Table of minimum direct gaps for crystals that contain zinc

The minimum direct gaps in this table rest on calculations with PBE0 in VASP and cover 19 crystals that contain zinc. Before these calculations, a relaxation with r2SCAN fixed the crystal structures. The mean atomic mass does not come from the calculations. It follows from the formula.

| crystal | minimum direct gap (eV) | mean atomic mass (u) |
|---|---|---|
| Mg3ZnO4 (P-43m) | 5.15 | 25.3 |
| Mg2ZnO3 (P6_3/mmc) | 5.06 | 27.0 |
| Mg2ZnO3 (P-6m2) | 4.92 | 27.0 |
| Mg2ZnO3 (P-3m1) | 4.81 | 27.0 |
| Zn5SeS4 (I-4m2) | 3.72 | 53.4 |
| Zn4CdS5 (R3m) | 3.41 | 53.4 |
| Zn2BeSe2S (Imm2) | 3.87 | 55.0 |
| MgZn2Se2S (Imm2) | 3.55 | 57.5 |
| HfZnO3 (R-3) | 6.73 | 58.4 |
| ZnCu2SnSeS3 (P1) | 1.88 | 60.8 |
| Zn6Se5S (R3) | 3.31 | 68.3 |
| ZnCd3SeS3 (Pm) | 2.95 | 72.2 |
| ZnSiSbAs (I2_12_12_1) | 1.63 | 72.5 |
| Zn5Te2Se2S (Imm2) | 2.64 | 77.2 |
| Zn2TeSe (R3m) | 2.17 | 84.3 |
| Zn4Te3Se (P-43m) | 2.72 | 90.4 |
| Zn3Cd3Te4S2 (Pm) | 1.82 | 92.3 |
| ZnHg3SeS3 (Pm) | 1.60 | 105.3 |
| ZnCd2Hg3Te3S3 (Cm) | 0.80 | 114.2 |

Of all entries, HfZnO3 has the largest minimum direct gap (6.73 eV) and ZnCd2Hg3Te3S3 the smallest minimum direct gap (0.80 eV). Crystals with a higher mean atomic mass tend to have a smaller minimum direct gap, though not in every case.

Against the trend, the minimum direct gap of HfZnO3 is larger than that of Mg2ZnO3 (P-3m1), 6.73 eV against 4.81 eV, although its mean atomic mass is higher, 58.4 u against 27.0 u. The tendency fails for Zn4Te3Se and ZnCu2SnSeS3 too. Here Zn4Te3Se has the higher mean atomic mass, 90.4 u against 60.8 u, but its minimum direct gap (2.72 eV) is larger than that of ZnCu2SnSeS3 (1.88 eV).